# Computed Young's modulus, Poisson's ratio and elastic constant C33 for crystals that contain lead

The following table contains the Young's modulus, Poisson's ratio and elastic constant C33 of 12 crystals that contain lead. These values were obtained by calculation with PET-OMat-S, run in UPET.

<table>
<tr><th>crystal</th><th>structure</th><th>Young's modulus (GPa)</th><th>Poisson's ratio</th><th>C33 (GPa)</th></tr>
<tr><td>AlPb2</td><td>I4/mmm</td><td>14.6</td><td>0.4249</td><td>32</td></tr>
<tr><td>NaPbSb</td><td>P4/nmm</td><td>7.7</td><td>0.4401</td><td>34</td></tr>
<tr><td>ZnPb2Te2Se</td><td>I4/mmm</td><td>36.1</td><td>0.2372</td><td>52</td></tr>
<tr><td>SnPbTe2</td><td>R-3m</td><td>50.1</td><td>0.2794</td><td>53</td></tr>
<tr><td>GePb2C</td><td>P3m1</td><td>37.5</td><td>0.3629</td><td>68</td></tr>
<tr><td>TaSnPbC</td><td>P3m1</td><td>35.9</td><td>0.4024</td><td>79</td></tr>
<tr><td>VPbAsN</td><td>P3m1</td><td>27.5</td><td>0.4418</td><td>92</td></tr>
<tr><td>LiAgPbN2</td><td>P-4m2</td><td>43.1</td><td>0.3967</td><td>93</td></tr>
<tr><td>PtRhPb4</td><td>I422</td><td>50.9</td><td>0.3873</td><td>110</td></tr>
<tr><td>Si6SnPb</td><td>R3m</td><td>92.5</td><td>0.2624</td><td>122</td></tr>
<tr><td>Fe2SnPbO6</td><td>R3</td><td>138.0</td><td>0.3214</td><td>179</td></tr>
<tr><td>Si7PbC8</td><td>P3m1</td><td>344.9</td><td>0.1836</td><td>450</td></tr>
</table>

The Young's modulus ranged from 7.7 GPa for NaPbSb to 344.9 GPa for Si7PbC8. Crystals with a higher Young's modulus tended to have a higher elastic constant C33 as well. Compared with VPbAsN, SnPbTe2 had a higher Young's modulus, 50.1 GPa against 27.5 GPa, and yet a lower elastic constant C33, 53 GPa against 92 GPa, contrary to the tendency. The 3 crystals that contain carbon had a mean Young's modulus of 139.4 GPa, compared with 51.2 GPa for the others.